Below are 12 crystals of three elements. Their bulk modulus, density, volume per atom and shear modulus were calculated with rVV10. The program was Quantum ESPRESSO.

```
crystal,structure,bulk modulus (GPa),density (g/cm³),volume per atom (Å³),shear modulus (GPa)
TaMo3C4,Pm-3m,313.42,9.90,10.8,164.61
Ti3TaC4,Pm-3m,263.90,7.28,10.6,193.56
HfPtSi,half-Heusler,154.36,11.46,19.4,58.77
MgCdO2,P4/mmm,138.08,5.79,12.1,65.84
AlB5N6,P-62m,126.10,2.32,9.8,68.99
Al5BN6,P-62m,96.45,2.52,12.6,46.06
MgCdS2,P-4m2,56.32,3.41,24.4,17.51
SrCaS2,P4/mmm,55.59,3.12,25.6,36.85
Li2CdSi,Heusler,41.13,3.94,16.2,16.05
Li2CdGe,Heusler,39.39,4.89,16.9,17.17
SrCaTe2,P4/mmm,36.57,4.49,35.4,22.74
Sc2Ge2Te5,P-3m1,36.21,5.41,29.8,21.04
```

The bulk modulus and the shear modulus tend to rise together. There may be exceptions. The tendency does not hold for Li2CdSi and Sc2Ge2Te5. The bulk modulus of Li2CdSi is 41.13 GPa, that of Sc2Ge2Te5 is 36.21 GPa. The shear modulus of Li2CdSi is 16.05 GPa, that of Sc2Ge2Te5 is 21.04 GPa, so it is lower for Li2CdSi. The bulk modulus ranges from 36.21 GPa for Sc2Ge2Te5 to 313.42 GPa for TaMo3C4.